Calculated with PET-OMat-S in UPET 0.3.1, the mean nearest-neighbour distance, formation energy and density of 9 crystals that contain carbon are collected in the table below.

```json
[
  {"crystal": "HfTaCN", "structure": "R3m", "mean nearest-neighbour distance (Å)": 2.24, "formation energy (eV/atom)": -1.17, "density (g/cm³)": 13.9},
  {"crystal": "Ti2Ta2CN", "structure": "Cmm2", "mean nearest-neighbour distance (Å)": 2.11, "formation energy (eV/atom)": -0.88, "density (g/cm³)": 10.0},
  {"crystal": "ZrTa2C3", "structure": "P2_1/m", "mean nearest-neighbour distance (Å)": 2.25, "formation energy (eV/atom)": -0.78, "density (g/cm³)": 11.5},
  {"crystal": "NbVCN", "structure": "R3m", "mean nearest-neighbour distance (Å)": 2.12, "formation energy (eV/atom)": -0.74, "density (g/cm³)": 6.9},
  {"crystal": "TiWC", "structure": "P3m1", "mean nearest-neighbour distance (Å)": 2.12, "formation energy (eV/atom)": -0.50, "density (g/cm³)": 10.7},
  {"crystal": "Ru3SnC", "structure": "Pm-3m", "mean nearest-neighbour distance (Å)": 2.21, "formation energy (eV/atom)": 0.04, "density (g/cm³)": 10.5},
  {"crystal": "SrNb2C2", "structure": "P2/m", "mean nearest-neighbour distance (Å)": 2.24, "formation energy (eV/atom)": 0.08, "density (g/cm³)": 5.6},
  {"crystal": "ZrSiSnC", "structure": "Pmm2", "mean nearest-neighbour distance (Å)": 2.19, "formation energy (eV/atom)": 0.33, "density (g/cm³)": 5.5},
  {"crystal": "Si3Ge2PbC2", "structure": "Amm2", "mean nearest-neighbour distance (Å)": 2.11, "formation energy (eV/atom)": 0.50, "density (g/cm³)": 5.3}
]
```

Formation energy ranges from -1.17 eV/atom for HfTaCN to 0.50 eV/atom for Si3Ge2PbC2. Formation energy and density tend to move in opposite directions here: a higher density mostly comes with a lower formation energy. TiWC and Ti2Ta2CN go against this tendency. The density of TiWC is higher (10.7 g/cm³ against 10.0 g/cm³), but its formation energy is higher (-0.50 eV/atom against -0.88 eV/atom). Another such case involves Ru3SnC and NbVCN. Although the density of Ru3SnC (10.5 g/cm³) is higher than that of NbVCN (6.9 g/cm³), the formation energy of Ru3SnC is higher, at 0.04 eV/atom compared with -0.74 eV/atom. A mean formation energy of -0.94 eV/atom is found for the 3 crystals that contain tantalum, against -0.05 eV/atom for the others.